Each row of the table is one of 12 films that contain fluorine, and the columns give the surface energy and electron affinity. These values were obtained by calculation with PBEsol in VASP 6.6.1.

| crystal | crystal structure | film | surface energy (J/m²) | electron affinity (eV) |
|---|---|---|---|---|
| RhF3(11-20) | R-3c | 12.2 Å | 1.224 | 6.9 |
| CoF2(100) | rutile | 6.9 Å | 0.653 | 5.7 |
| BaNiF4(010) | Cmc2_1 | 21.6 Å | 0.306 | 5.2 |
| Cd3Br4F2(100) | I4/mmm | 11.9 Å | 0.141 | 5.1 |
| NaAsF6(001) | Fm-3m | 8.1 Å | 0.083 | 4.6 |
| Mg3Br4F2(100) | I4/mmm | 7.7 Å | 0.125 | 3.5 |
| LuF3(10-10) | P-3m1 | 6.7 Å | 0.325 | 2.1 |
| YOF(0001) | R-3m | 6.3 Å | 1.077 | 1.6 |
| KLuF4(11-20) | R-3m | 7.7 Å | 0.358 | 1.3 |
| SrCaF4(101) | P4/mmm | 12.9 Å | 0.381 | 1.3 |
| CaF2(111) | fluorite | 15.7 Å | 0.418 | 1.3 |
| CsF(110) | rock salt | 4.3 Å | 0.205 | 0.8 |

Start by finding the ends of the range. RhF3(11-20) has the largest electron affinity in the table, 6.9 eV, and CsF(110) has the smallest electron affinity, 0.8 eV. It is worth checking whether electron affinity and surface energy are related. In this table they show no clear connection.